Calculated density and mean nearest-neighbour distance of crystals that contain copper

The 15 crystals that contain copper in the table below were treated with MACE-MPA-0+D3(BJ) in MACE, and their calculated density and mean nearest-neighbour distance are listed. The column for mean atomic mass requires no calculation, since it is fixed by the formula of each crystal.

```
crystal        structure  mean atomic mass (u)  density (g/cm³)  mean nearest-neighbour distance (Å)
BaCuF4            Cmc2_1                  46.1              5.1                                 2.11
AlGaCu2Te2Se2         C2                  79.6              5.5                                 2.46
Al2GaInCu4O8        P2/m                  38.8              5.7                                 1.89
Cu7AgO4             P2/m                  51.4              6.5                                 1.87
CuSbS2              Pnma                  62.4              5.1                                 2.33
NbCuO3               R3c                  40.9              6.0                                 1.98
Cu2HgSnSe4         I-42m                  95.3              6.5                                 2.46
ScCuBr4             C2/m                  71.4              4.5                                 2.63
AlCuTe2            I-42d                  86.4              5.3                                 2.58
AlGaCu2Te4           I-4                  91.8              5.6                                 2.58
VCu3SeS3             R3m                  52.1              4.5                                 2.26
CuInS2              R-3m                  60.6              4.5                                 2.24
CuCl            wurtzite                  49.5              4.4                                 2.29
ScIn2Cu3O6          C2/m                  46.8              5.7                                 1.93
LiHf2CuSe5          Cmcm                  91.4              7.2                                 2.56
```

ScCuBr4 shows the largest mean nearest-neighbour distance (2.63 Å) and Cu7AgO4 the smallest (1.87 Å). A larger mean nearest-neighbour distance is, on the whole, accompanied by a higher mean atomic mass. This tendency is not without exceptions. ScCuBr4 has a larger mean nearest-neighbour distance than Cu2HgSnSe4 (2.63 Å against 2.46 Å), yet its mean atomic mass is lower (71.4 u against 95.3 u). BaCuF4 and Cu7AgO4 likewise run against the trend, since BaCuF4 has the larger mean nearest-neighbour distance (2.11 Å against 1.87 Å) but a lower mean atomic mass (46.1 u against 51.4 u).